**Crystals of space group Pnma that contain oxygen: calculated band gap, mean nearest-neighbour distance and density**

The table below lists the band gap, mean nearest-neighbour distance and density of 13 crystals of space group Pnma that contain oxygen, as calculated with PBEsol in GPAW. The mean atomic mass is taken from the chemical formula and does not depend on the calculations.

```
crystal  band gap (eV)  mean nearest-neighbour distance (Å)  mean atomic mass (u)  density (g/cm³)
CrCoO4            0.00                               1.7082                 29.15              4.7
MnO2              0.51                               1.8884                 28.98              4.8
Cs2O              1.70                               2.6993                 93.94              5.2
SrSnO3            2.03                               2.1501                 50.87              6.4
CdTiO3            2.20                               2.0196                 41.65              6.3
CaTiO3            2.43                               2.0286                 27.19              4.1
MgTiO3            2.47                               1.9703                 24.03              4.1
PbCO3             3.20                               1.5496                 53.44              6.7
LaLuO3            4.16                               2.2294                 72.38              8.3
SrHfO3            4.18                               2.1669                 62.82              7.7
Mg2SiO4           4.68                               1.7693                 20.10              3.2
KClO4             5.75                               1.6891                 23.09              2.5
AlHO2             5.92                               1.3709                 15.00              3.4
```

In general, a higher density goes along with a higher mean atomic mass in these crystals, with some exceptions. Not every pair fits the tendency. The density of PbCO3 (6.7 g/cm³) is higher than that of Cs2O (5.2 g/cm³), but the mean atomic mass of PbCO3, 53.44 u, is lower than the 93.94 u found for Cs2O. The lower density of Cs2O compared with PbCO3 comes from the space its atoms occupy rather than from their mass. Its volume per atom is 29.836 Å³, compared with 13.265 Å³ for PbCO3, and this outweighs the heavier atoms. Looking at the density column, LaLuO3 stands at the top with 8.3 g/cm³, whereas KClO4, at 2.5 g/cm³, has the lowest density of the table.